# Computed band gap and volume per atom of selected crystals that contain scandium

The table below lists the band gap and volume per atom of 9 crystals that contain scandium, calculated with LDA in CP2K 2026.2. The mean atomic mass is not a result of the calculations. It follows directly from the chemical formula.

```
crystal             band gap (eV)  volume per atom (Å³)  mean atomic mass (u)
Sc2InN3 (Pmmm)                0.5                 11.41                 41.13
ScBiTe3 (R3m)                 0.4                 30.46                127.35
ScAlIn2N4 (P3m1)              1.0                 13.62                 44.70
Sc2GeSb2Te7 (P3m1)            0.3                 28.89                108.27
Sc2GeTeS3 (Imm2)              0.0                 21.35                 55.19
ScAsTe2Se (R3m)               0.3                 25.24                 90.81
Sc3Al2InN6 (C2)               1.2                 10.23                 32.31
Sc2Al2InN5 (C2/m)             1.1                 10.11                 32.87
YScAl2N4 (Cm)                 0.8                 10.54                 30.48
```

Sc3Al2InN6 has the largest band gap in the table, at 1.2 eV, whereas the smallest band gap belongs to Sc2GeTeS3, at 0.0 eV. The volume per atom and the band gap broadly move in opposite directions. A crystal with a larger volume per atom will usually have a smaller band gap, though not always. ScBiTe3 and Sc2GeTeS3 go against this tendency. The volume per atom is larger for ScBiTe3 (30.46 Å³) than for Sc2GeTeS3 (21.35 Å³), whereas the band gap of ScBiTe3, 0.4 eV, is larger than that of Sc2GeTeS3, 0.0 eV. The 4 crystals that contain aluminium have a mean band gap of 1.0 eV, compared with 0.3 eV for the others.